## Calculated outward shift of the neighbours and maximum shift of a host atom for point defects in crystals that contain silicon

Below, the table shows the outward shift of the neighbours and maximum shift of a host atom of 10 point defects in crystals that contain silicon, as we calculate them with GFN1-xTB in tblite 0.8.0.

```
crystal	crystal structure	defect	mean outward shift of neighbours (Å)	max. shift of a host atom (Å)
SiGe4Sn	P3m1	Ge-on-Si antisite, cell of 24 atoms	0.0	0.03
Si2Ge3Sn	P3m1	Si-on-Ge antisite (next to 4 Ge), cell of 24 atoms	0.0	0.04
Si3Ge5	P-43m	Si vacancy, cell of 31 atoms	-0.1	0.07
SiGe3	Cm	Ge vacancy (site 8 of 9), cell of 35 atoms	-0.1	0.18
Si5Ge6Sn	Pm	Si vacancy (site 5 of 5), cell of 23 atoms	-0.1	0.18
SiC	I-4m2	C vacancy, −1.2% biaxial strain in the (001) plane, cell of 31 atoms	-0.1	0.29
Si7SnC8	Pm	Si vacancy (site 5 of 7), cell of 31 atoms	0.4	0.75
Si3SnC4	Cm	Si vacancy (site 3 of 3), cell of 31 atoms	0.5	0.82
Si5Ge3	Pm	Ge vacancy (site 6 of 6), cell of 31 atoms	0.2	0.93
Si4Ge5Sn	Cm	Si vacancy (site 2 of 4), cell of 29 atoms	-0.6	2.08
```

The outward shift of the neighbours ranges from -0.6 Å for the Si vacancy in Si4Ge5Sn up to 0.5 Å for the Si vacancy in Si3SnC4. The maximum shift of a host atom does not follow the outward shift of the neighbours in any clear way here. For the outward shift of the neighbours, we find a mean of 0.3 Å among the 3 crystals that contain carbon and a mean of -0.1 Å among the others.